Crystals of space group Pm: maximum zone-centre phonon frequency without LO shift and density

Listed here are 8 crystals of space group Pm together with their maximum zone-centre phonon frequency without LO shift and density, each obtained from a MACE-MPA-0 calculation in MACE 0.3.16. Not all of the crystals listed here are necessarily accessible in practice, since calculations of this kind do not settle that question, and some exist only on paper.

```
crystal	max. phonon at Γ, no LO shift (cm⁻¹)	density (g/cm³)
TaBiP2O10	1189	5.3
BaZr2PbO6	721	6.7
Hf2NbWO8	695	8.3
ZrNb2Pb3O9	670	7.9
Mg2Al2GaInO8	661	4.5
ZrNbSi2	385	6.1
CoPd2PtSi4	374	8.5
AlIn2As3	326	4.9
```

Plotted against each other, the density and the maximum zone-centre phonon frequency without LO shift of these crystals scatter without a clear trend.